## Computed density of states near the Fermi level, volume per atom, density and formation energy in crystals of space group I-4m2

Here are the density of states near the Fermi level, volume per atom, density and formation energy I got for 16 crystals of space group I-4m2. All values were calculated in CP2K with PBE.

```
crystal    DOS within 0.2 eV of the Fermi level (states/eV per atom)  volume per atom (Å³)  density (g/cm³)  formation energy (eV/atom)
GaInGeS4                                                         0.2                 20.87              4.4                      -0.325
NbSiO4                                                           0.6                 11.28              4.5                      -2.307
Al2InSbN2                                                        0.4                 17.58              5.0                      -0.133
NbNiSi2                                                          0.4                 13.64              6.3                      -0.384
TiWO4                                                            0.3                 11.15              7.3                      -2.386
SiPb                                                             0.5                 24.73              7.9                       0.584
GePb3C2                                                          0.3                 24.24              8.2                       1.158
LaPdRuSn2                                                        0.8                 23.30              8.3                      -0.428
GaPb                                                             0.6                 26.87              8.6                       0.166
YGa3Pt                                                           0.4                 18.60              8.8                      -0.694
HfNiRuSi2                                                        0.5                 14.54              9.0                      -0.719
TaCoNiSi2                                                        0.7                 12.81              9.2                      -0.452
HfWO4                                                            0.4                 12.59              9.4                      -2.541
TaSi                                                             0.5                 16.83             10.3                       0.151
W4BSe                                                            0.8                 15.30             14.9                       0.840
W4BS                                                             0.6                 14.25             15.1                       0.400
```

There was a general tendency for a higher formation energy to go with a larger volume per atom. W4BS and LaPdRuSn2 did not fit this. The formation energy of W4BS was higher (0.400 eV/atom against -0.428 eV/atom), but its volume per atom was smaller, 14.25 Å³ against 23.30 Å³.